Below are the band gaps of 7 crystals of 5 elements. We calculated them with PBE+D4, using CP2K. Structural relaxation was done first, with PBE, not with the method used for the values here. Mean atomic mass comes from the chemical formula alone. No calculation was needed for it.

```
crystal	mean atomic mass (u)	band gap (eV)
MgZnCd6Hg2Te10 (Pm)	122.1	0.238
AlInHgTe2Se2 (C2)	107.9	0.809
AlInHgSe2S2 (C2)	80.6	1.276
AlGa4Sb3AsP (Cm)	77.7	0.184
AlInHgSe2O2 (C2)	76.0	0.828
LuSbPNF2 (Pm)	63.3	0.000
Mg2Zn2Si4P3N5 (P1)	28.4	1.801
```

Of all the crystals here, Mg2Zn2Si4P3N5 has the largest band gap: 1.801 eV. At the other end sits LuSbPNF2, with 0.000 eV. Sorting by band gap does not sort by mean atomic mass. In this set they seem unrelated. Not all of these crystals are known to be makeable. Some exist only on paper, and these calculations do not settle the matter.